## Table of minimum direct gap and volume per atom for crystals that contain tellurium

The table lists the minimum direct gap and volume per atom of 18 crystals that contain tellurium, calculated with r2SCAN in the unnamed plane-wave code.

| crystal | minimum direct gap (eV) | volume per atom (Å³) |
|---|---|---|
| In2CuAgTe2Se2 (C2) | 0.22 | 29.117 |
| GeBi2Te2Se2 (Imm2) | 0.26 | 32.067 |
| Zn2Cd2TeSe2S (P3m1) | 0.28 | 26.285 |
| NaSbTe2 (P3m1) | 0.55 | 39.972 |
| Cd3TeSe2 (P3m1) | 0.56 | 30.895 |
| Cd3Te2Se (P3m1) | 0.73 | 33.042 |
| Pb3TeS2 (P-3m1) | 0.85 | 29.177 |
| Zn2GaCuTe4 (I-42m) | 1.13 | 27.933 |
| GeTe (wurtzite) | 1.31 | 34.468 |
| Zn4Te3Se (Pm) | 1.33 | 27.074 |
| Pb2TeSe (P3m1) | 1.34 | 40.247 |
| Mg3HgTe4 (P-43m) | 1.56 | 34.195 |
| KBiTe2 (R-3m) | 1.63 | 37.235 |
| W2TeO9 (Cmmm) | 1.79 | 14.696 |
| LiAuTe (Fddd) | 2.03 | 26.498 |
| Ba3SrTe4 (Pm-3m) | 2.04 | 42.596 |
| Mg3TeSe2 (P3m1) | 2.27 | 28.647 |
| Mg6TeS5 (C2) | 3.20 | 24.257 |

No crystal in the table exceeds the volume per atom of Ba3SrTe4, which is 42.596 Å³, and none falls below that of W2TeO9, which is 14.696 Å³. Knowing the minimum direct gap of a crystal in this table does not allow a useful estimate of its volume per atom. The minimum direct gap hardly differs between Zn4Te3Se and Pb2TeSe, 1.33 eV against 1.34 eV, whereas the volume per atom differs clearly, 27.074 Å³ against 40.247 Å³.